# Calculated band gaps for crystals that contain barium

What follows is a table of 15 crystals that contain barium. The band gaps in it were calculated at the vdW-DF-C09 level with SIESTA. The crystal structures were relaxed beforehand with PBE, not with the method used for these values. The mean atomic mass isn't a calculated result. It follows directly from the chemical formula.

| crystal | structure | mean atomic mass (u) | band gap (eV) |
|---|---|---|---|
| Ba4BiSb | I4mm | 146.68 | 0.000 |
| Ba4NbSbS8 | C2/m | 72.89 | 0.000 |
| BaSrHf2O6 | I-42m | 67.79 | 3.761 |
| Ba2NbBiO6 | P4/mmm | 67.25 | 0.000 |
| Ba2ZrHfO6 | P4/mmm | 64.04 | 3.195 |
| Ba3Nb2PbO9 | P6_3/mmc | 63.27 | 2.773 |
| Ba2ZrNbO6 | P4/mmm | 55.48 | 0.000 |
| Ba3SrNb2O9 | P6_3/mmc | 55.29 | 3.314 |
| Ba3CaNb2O9 | P6_3/mmc | 52.12 | 3.092 |
| Ba2ZrTiO6 | P4/mmm | 50.97 | 2.148 |
| BaTiO3 | P6_3/mmc | 46.64 | 1.753 |
| BaSrTi2O6 | Pmm2 | 41.67 | 2.129 |
| BaSrTi2O6 | Amm2 | 41.67 | 2.123 |
| Ba2CaTi3O9 | P4/mmm | 40.16 | 1.731 |
| BaFe2P2O8 | P-1 | 33.77 | 0.000 |

- With a mean atomic mass of 55.48 u for Ba2ZrNbO6 and 55.29 u for Ba3SrNb2O9, the two are close in that respect, yet the band gap is quite different (0.000 eV versus 3.314 eV).
- There is no clear trend linking mean atomic mass and band gap among the entries here.
- Among the 4 crystals that contain strontium, the mean band gap is 2.832 eV. The remaining crystals give 1.336 eV.